## Calculated distance to the site's neighbours and change in volume per atom for point defects in crystals that contain aluminium

Here you will find calculated values of the distance to the site's neighbours and change in volume per atom for 8 point defects in crystals that contain aluminium. The calculations were done with MACE-MPA-0 in MACE 0.3.16.

| crystal | crystal structure | defect | mean distance to neighbours (Å) | change in volume (%) |
|---|---|---|---|---|
| TiNbAlC | P-3m1 | 25% V | 2.03 | -2.810 |
| AlIn3N4 | R3m | Sc-doped, cell of 32 atoms | 2.09 | -0.518 |
| Al2SbAs | P3m1 | Te-doped, cell of 36 atoms | 2.76 | 1.309 |
| Al3GaB2P6 | Cm | Ge-doped, cell of 36 atoms | 2.33 | -0.310 |
| YAl3O6 | R3 | Cd-doped, cell of 40 atoms | 2.18 | -0.102 |
| AlAs | zinc blende | Cd-doped, cell of 54 atoms | 2.64 | 1.277 |
| Al2InN3 | Cm | 25% Si | 1.81 | -3.330 |
| Al2GaIn2P5 | R3m | Ge-doped, cell of 40 atoms | 2.40 | -1.083 |

Looking at the distance to the site's neighbours and the change in volume per atom side by side, the two tend to rise together. Compare Ge-doped Al2GaIn2P5 with Cd-doped YAl3O6. Although Ge-doped Al2GaIn2P5 has the larger distance to the site's neighbours (2.40 Å, against 2.18 Å for Cd-doped YAl3O6), its change in volume per atom of -1.083 % is smaller than the -0.102 % of Cd-doped YAl3O6. Among the crystals, 3 contain indium. Their mean change in volume per atom is -1.644 %, compared with -0.127 % for the others.